### Sheets that contain germanium: electron affinity, ionisation energy and band gap

Below you will find 12 sheets that contain germanium, each with its electron affinity, ionisation energy and band gap. These numbers were calculated, not measured: the method is r2SCAN+rVV10, and the program is VASP. Before these calculations, the crystal structures had been relaxed with a different method, rev-vdW-DF2.

```
crystal             form  electron affinity (eV)  ionisation energy (eV)  band gap (eV)
GePbO2      single layer                   2.173                    4.88            2.7
Ge2BrN          2 layers                   4.396                    5.41            1.0
Ge2SeS      single layer                   3.279                    4.76            1.5
GeSnSeS     single layer                   4.046                    4.89            0.8
GeSe            4 layers                   3.716                    4.73            1.0
GeSnPCl     single layer                   4.484                    5.76            1.3
GeSnBi4Te8  single layer                   4.242                    5.13            0.9
Ge3SnSe4        2 layers                   3.710                    4.83            1.1
Ge4SeS3     single layer                   3.402                    4.75            1.4
Sc2Ge2Se5   single layer                   4.908                    6.05            1.1
GeS             3 layers                   3.549                    5.12            1.6
Sc2Ge2S5        2 layers                   5.018                    6.14            1.1
```

The ionisation energy runs from 4.73 eV for GeSe up to 6.14 eV for Sc2Ge2S5. Crystals with a higher ionisation energy mostly have a larger electron affinity as well.

Here is one case that does not fit: the ionisation energy is 4.88 eV for GePbO2 and 4.73 eV for GeSe, while the electron affinity is 2.173 eV for GePbO2 and 3.716 eV for GeSe, so GePbO2 has the smaller electron affinity of the two. For GePbO2, the ionisation energy is 4.88 eV and the electron affinity is 2.173 eV. For GeSnSeS, the ionisation energy is close at 4.89 eV, but the electron affinity is clearly different at 4.046 eV.